Computed mean nearest-neighbour distance and surface energy, films that contain cadmium

The table lists mean nearest-neighbour distance and surface energy for 9 films that contain cadmium, calculated with PET-MAD-S 1.6+D3(BJ) in UPET 0.3.1.

```
crystal          crystal structure    film  mean nearest-neighbour distance (Å)  surface energy (J/m²)
Mg2CdO3(100)                  C2/m  13.2 Å                                2.112                   0.95
MgCd2O3(11-20)                P3m1   3.5 Å                                1.962                   0.97
CdHgS2(100)                 Pmn2_1   4.2 Å                                2.453                   0.39
CdHg4Te5(11-20)                R3m   9.2 Å                                2.773                   0.31
Cd2SeS(11-20)                 P3m1   8.6 Å                                2.515                   0.47
CdSiN2(11-20)                  R3m   9.4 Å                                1.814                   0.59
ZnCdSeS(010)                Pmc2_1  14.1 Å                                2.405                   0.56
CdSe(11-20)               wurtzite   8.6 Å                                2.591                   0.43
ZnCd2S3(100)                 I-4m2   8.1 Å                                2.384                   0.60
```

The surface energy spans 0.31 J/m² (CdHg4Te5(11-20)) to 0.97 J/m² (MgCd2O3(11-20)). Crystals with a larger mean nearest-neighbour distance mostly have a lower surface energy. Mg2CdO3(100) and CdSiN2(11-20) run against this: Mg2CdO3(100) has the larger mean nearest-neighbour distance (2.112 Å against 1.814 Å), yet its surface energy is higher, 0.95 J/m² against 0.59 J/m².